**Crystals that contain aluminium: calculated bulk modulus and shear modulus**

The table lists the bulk modulus and shear modulus of 14 crystals that contain aluminium, calculated at the PBEsol level with the unnamed plane-wave code. Whether all of these crystals can actually be made is not determined by calculations of this type, and some exist only in theory.

```
crystal          structure  bulk modulus (GPa)  shear modulus (GPa)
SrAlGaGe2O8             P3                87.3                   25
Al6CuW              P4/mmm               119.8                   28
Al2In4AsP5            Pmm2                71.0                   35
Al3SbAs2              P3m1                64.2                   35
AlGaCu2SeS3             P1                84.8                   35
Al2Se3                Immm                56.4                   40
TiNb2Al             P4/mmm               150.8                   41
Al3Cu2Sn              Fmm2               101.3                   53
Sc3Al3GaIn4BN12         P3               165.0                   68
ZrAl2O5               Cmcm               167.7                   78
Sc3Al2BN6             C2/m               171.3                   88
Ba2TaAlO6            Fm-3m               175.8                  105
Al5GaN6               P3m1               199.1                  117
Sc3Al2InN6            C2/m               211.8                  150
```

- The bulk modulus ranges from 56.4 GPa for Al2Se3 to 211.8 GPa for Sc3Al2InN6.
- With some exceptions, the crystals with a higher bulk modulus also show a higher shear modulus.
- This tendency is not without exceptions. Although SrAlGaGe2O8 has the higher bulk modulus (87.3 GPa against 56.4 GPa for Al2Se3), its shear modulus of 25 GPa is lower than that of Al2Se3, 40 GPa.
- Similarly, Al6CuW and Al2In4AsP5 depart from the trend: although the bulk modulus of Al6CuW is higher (119.8 GPa compared with 71.0 GPa), its shear modulus is lower (28 GPa versus 35 GPa).
- The mean bulk modulus is 186.8 GPa for the 4 crystals that contain nitrogen and 107.9 GPa for all others.